**Crystals that contain fluorine: density and volume per atom**

For 12 crystals that contain fluorine I ran PBEsol calculations in VASP 6.6.1. The table shows the resulting density and volume per atom. The mean atomic mass isn't a calculated result. It follows directly from the formula.

\begin{tabular}{lrrr}
\hline
crystal & density (g/cm³) & mean atomic mass (u) & volume per atom (Å³) \\
\hline
H4NF (F-43m) & 1.95 & 6.17 & 5.3 \\
CaMgF4 (P4/mmm) & 3.34 & 23.40 & 11.6 \\
CaMgF4 (F-43m) & 3.30 & 23.40 & 11.8 \\
NaCaF3 (cubic perovskite) & 2.38 & 24.01 & 16.8 \\
MgTiF4 (P4/mmm) & 3.90 & 24.69 & 10.5 \\
Na2ZnF4 (I-4) & 2.45 & 26.76 & 18.1 \\
KCdCO3F (P-6m2) & 3.93 & 32.93 & 13.9 \\
Ca2F (R-3m) & 2.22 & 33.05 & 24.7 \\
BaCaF4 (R-3m) & 4.27 & 42.23 & 16.4 \\
BaF2 (fluorite) & 4.94 & 58.44 & 19.6 \\
LaF2 (CdI2 type) & 5.35 & 58.97 & 18.3 \\
PbIF (P4/nmm) & 7.47 & 117.70 & 26.1 \\
\hline
\end{tabular}

Of all the entries, PbIF comes out with the largest volume per atom (26.1 Å³), while the smallest volume per atom belongs to H4NF (5.3 Å³). I see a tendency for a higher mean atomic mass to come with a larger volume per atom, with a few entries that don't follow it. I'd point to MgTiF4 and CaMgF4 (F-43m) as one exception. The mean atomic mass is 24.69 u for MgTiF4 and 23.40 u for CaMgF4 (F-43m), while the volume per atom is 10.5 Å³ for MgTiF4 and 11.8 Å³ for CaMgF4 (F-43m), so the volume per atom of MgTiF4 is smaller despite its higher mean atomic mass. I also see this with KCdCO3F compared to NaCaF3. The mean atomic mass of KCdCO3F is higher, 32.93 u against 24.01 u, while its volume per atom is smaller, 13.9 Å³ against 16.8 Å³. The 3 crystals that contain magnesium have a mean volume per atom of 11.3 Å³, the others one of 17.7 Å³.